## Results for films that contain niobium: work function and density of states near the Fermi level

The following table holds results for 7 films that contain niobium, namely their work function and density of states near the Fermi level. These were computed with PBEsol in SIESTA. The crystal structures used here were relaxed beforehand with LDA.

| crystal | crystal structure | film | work function (eV) | DOS within 0.2 eV of the Fermi level (states/eV per atom) |
|---|---|---|---|---|
| NbSiC2(10-10) | P6_3mc | 13.8 Å | 4.63 | 0.277 |
| TiNbO4(100) | Cmmm | 6.6 Å | 4.58 | 0.441 |
| NbAlRu2(110) | P4/mmm | 8.7 Å | 4.42 | 0.518 |
| NbN(11-20) | WC type | 11.7 Å | 3.76 | 0.406 |
| NbAlN2(11-20) | P-3m1 | 4.3 Å | 3.74 | 0.415 |
| Ta3Nb2(001) | C2/m | 5.1 Å | 3.47 | 1.074 |
| Nb2W2Mo(100) | C2/m | 6.5 Å | 3.12 | 0.994 |

Across most of the table, the crystals with a larger work function are the ones with a lower density of states near the Fermi level. One exception is TiNbO4(100) compared with NbN(11-20): its work function is larger, 4.58 eV against 3.76 eV, but its density of states near the Fermi level of 0.441 states/eV per atom is higher than the 0.406 states/eV per atom of NbN(11-20). Looking at the work function column, NbSiC2(10-10) comes out on top with 4.63 eV and Nb2W2Mo(100) at the bottom with 3.12 eV.